For 12 crystals that contain sulfur, densities were calculated with revPBE+D3(BJ), using the unnamed plane-wave code. The results are tabulated below. Atomic masses were taken from the formulas. They are not calculation output.

| crystal | structure | mean atomic mass (u) | density (g/cm³) |
|---|---|---|---|
| ZrS2 | CdI2 type | 52 | 4.1 |
| ZnS | zinc blende | 49 | 4.2 |
| SnS2 | CdI2 type | 61 | 4.7 |
| SnS | rock salt | 75 | 5.3 |
| HgS | rock salt | 116 | 9.5 |
| MnS | zinc blende | 43 | 5.0 |
| PbS | rock salt | 120 | 7.7 |
| ScS | rock salt | 39 | 3.8 |
| HgS | zinc blende | 116 | 7.5 |
| Li2S | antifluorite | 15 | 1.8 |
| ZrS | rock salt | 62 | 6.0 |
| LaS | rock salt | 85 | 5.8 |

HgS (rock salt) has the highest density, 9.5 g/cm³. Li2S has the lowest, 1.8 g/cm³. Crystals with a higher mean atomic mass mostly have a higher density as well.

The tendency does not hold for ZrS2 and MnS. Despite a higher mean atomic mass (52 u against 43 u), ZrS2 has a lower density, 4.1 g/cm³ against 5.0 g/cm³. ZrS2 is less dense than MnS although its atoms are heavier. The reason is space: its volume per atom is 20.98 Å³, against 14.59 Å³ for MnS. Density is mean atomic mass over volume per atom, so the extra room decides it. Mean density: 6.3 g/cm³ for the 6 crystals that have the rock-salt structure, 4.5 g/cm³ for the rest.